Calculations with SevenNet-l3i5 in SevenNet provide the density, volume per atom and formation energy of the 11 crystals of space group R-3m shown in the table below.

```json
[
  {"crystal": "LiGaO2", "density (g/cm³)": 4.91, "volume per atom (Å³)": 9.2, "formation energy (eV/atom)": -1.97},
  {"crystal": "VMoC2", "density (g/cm³)": 7.25, "volume per atom (Å³)": 9.8, "formation energy (eV/atom)": -0.18},
  {"crystal": "MnCoNi6", "density (g/cm³)": 8.81, "volume per atom (Å³)": 11.0, "formation energy (eV/atom)": 0.07},
  {"crystal": "ZnNi", "density (g/cm³)": 8.40, "volume per atom (Å³)": 12.3, "formation energy (eV/atom)": -0.16},
  {"crystal": "Li2Pd3TeO8", "density (g/cm³)": 5.57, "volume per atom (Å³)": 12.5, "formation energy (eV/atom)": -0.89},
  {"crystal": "YOF", "density (g/cm³)": 5.06, "volume per atom (Å³)": 13.6, "formation energy (eV/atom)": -3.87},
  {"crystal": "LaY2H6F3", "density (g/cm³)": 3.51, "volume per atom (Å³)": 15.0, "formation energy (eV/atom)": -1.69},
  {"crystal": "In2Cu3Rh3", "density (g/cm³)": 9.90, "volume per atom (Å³)": 15.3, "formation energy (eV/atom)": -0.08},
  {"crystal": "CoPdSi2Ge2", "density (g/cm³)": 6.59, "volume per atom (Å³)": 15.4, "formation energy (eV/atom)": -0.28},
  {"crystal": "KNaF2", "density (g/cm³)": 2.56, "volume per atom (Å³)": 16.2, "formation energy (eV/atom)": -2.74},
  {"crystal": "Ca2BrN", "density (g/cm³)": 3.47, "volume per atom (Å³)": 20.8, "formation energy (eV/atom)": -1.47}
]
```

In general, the density increases with the formation energy, although the correspondence is not strict. Ca2BrN departs from this trend. Its formation energy is higher than that of YOF (-1.47 eV/atom against -3.87 eV/atom), yet its density is lower (3.47 g/cm³ against 5.06 g/cm³).